Results for crystals that contain oxygen: density, mean nearest-neighbour distance and band gap

Using VASP with r2SCAN, we computed the density, mean nearest-neighbour distance and band gap of 15 crystals that contain oxygen. The table gives the values.

```
crystal                density (g/cm³)  mean nearest-neighbour distance (Å)  band gap (eV)
MgHg3O4 (Cmmm)                  10.636                               2.2227            0.0
ZrHf2TiO2 (C2/m)                 9.913                               2.2689            0.0
LiLuO2 (I4_1/amd)                7.489                               2.1958            4.7
BaAl2PbO6 (P4/mmm)               7.360                               2.0452            0.0
Ba3Ta2SnO9 (P6_3/mmc)            6.983                               2.1676            2.4
TaNb3O8 (Pmmm)                   6.899                               2.0078            0.0
LaMnO3 (Pnma)                    6.681                               2.0766            0.0
ZnSnO3 (I4/mcm)                  6.554                               2.0604            1.1
Si3PbO8 (Immm)                   6.242                               1.8107            2.7
Sr2ZrTiO6 (I4/m)                 5.259                               2.1110            3.1
MgCdCu2O4 (P4mm)                 5.108                               1.9906            0.0
CaZn2O3 (I-4m2)                  4.478                               2.0329            1.9
Zn2P2O7 (C2/m)                   4.284                               1.6157            4.6
ZrSnO4 (C2)                      3.066                               1.9440            3.3
Li2CO3 (C2/m)                    2.321                               1.5429            5.2
```

There was a general trend in the table for the mean nearest-neighbour distance to be larger when the density was higher. Comparing TaNb3O8 with Sr2ZrTiO6 gave an exception. TaNb3O8 had a higher density, 6.899 g/cm³ against 5.259 g/cm³, and still a mean nearest-neighbour distance that was smaller, 2.0078 Å against 2.1110 Å. The density ranged from 2.321 g/cm³ for Li2CO3 to 10.636 g/cm³ for MgHg3O4.